## Computed volume per atom and Debye temperature of crystals that contain hafnium

The table lists the volume per atom and Debye temperature of 12 crystals that contain hafnium, calculated with PET-OMAD-S in UPET 0.3.1.

```
crystal             volume per atom (Å³)  elastic Debye temperature (K)
HfMoN2 (P-3m1)                      10.7                         543.67
HfTa4C5 (C2/m)                      11.2                         496.68
Hf3Nb2N5 (C2/m)                     11.1                         507.45
HfTaN (P4/nmm)                      14.1                         304.85
Sr4Hf4Pb4BiAs (P1)                  28.1                         168.63
HfTa2C3 (Immm)                      11.3                         499.63
Zr2HfB6 (R-3m)                      10.0                         775.88
Zr3Hf (Imm2)                        22.3                         238.70
ZrHfW2Mo2 (Imm2)                    17.9                         279.45
ZrHf4N5 (R-3m)                      11.5                         508.62
Hf5TiMo2N4 (C2)                     13.9                         388.07
Hf2NbC2N (I4mm)                     11.5                         547.00
```

Where the volume per atom is larger, the Debye temperature is usually lower. Compared with Hf3Nb2N5, Hf2NbC2N has a larger volume per atom (11.5 Å³ against 11.1 Å³) but a higher Debye temperature (547.00 K against 507.45 K), contrary to the trend. Values of the volume per atom lie between 10.0 Å³, for Zr2HfB6, and 28.1 Å³, for Sr4Hf4Pb4BiAs.

Whether each of these crystals can be synthesised is not established by such calculations. Some of them exist only on paper.